# Crystals of space group R-3m: calculated formation energy and net spin moment per atom

The following table summarises formation energy and net spin moment per atom for 9 crystals of space group R-3m. The values were computed in VASP 6.6.1 at the PBE level.

| crystal | formation energy (eV/atom) | net moment per atom (μB) |
|---|---|---|
| Mn3Fe2O5 | -1.09 | 2.185 |
| Mn3Cu2O5 | -1.04 | 1.300 |
| TiMn2B6 | -0.51 | 0.411 |
| MnCoS2 | -0.29 | 1.425 |
| Mn3NiPd4Ge2 | -0.23 | 1.262 |
| ZnFe3Si6 | -0.21 | 0.022 |
| AlInCo4Ru2 | 0.04 | 1.081 |
| FeCu4 | 0.07 | 0.511 |
| Nb2Ni3Ag | 0.09 | 0.271 |

The highest formation energy in the table is found for Nb2Ni3Ag (0.09 eV/atom), the lowest for Mn3Fe2O5 (-1.09 eV/atom). On the whole, the formation energy is lower where the net spin moment per atom is larger, although the tendency is not strict. One departure from this is found for Mn3NiPd4Ge2 compared with TiMn2B6. The net spin moment per atom is larger for Mn3NiPd4Ge2 (1.262 μB against 0.411 μB), but the formation energy is higher (-0.23 eV/atom against -0.51 eV/atom). Likewise, the tendency is not followed by FeCu4 and ZnFe3Si6. A larger net spin moment per atom is found for FeCu4 than for ZnFe3Si6 (0.511 μB and 0.022 μB, respectively), while the formation energy of FeCu4, at 0.07 eV/atom, is higher than that of ZnFe3Si6, at -0.21 eV/atom.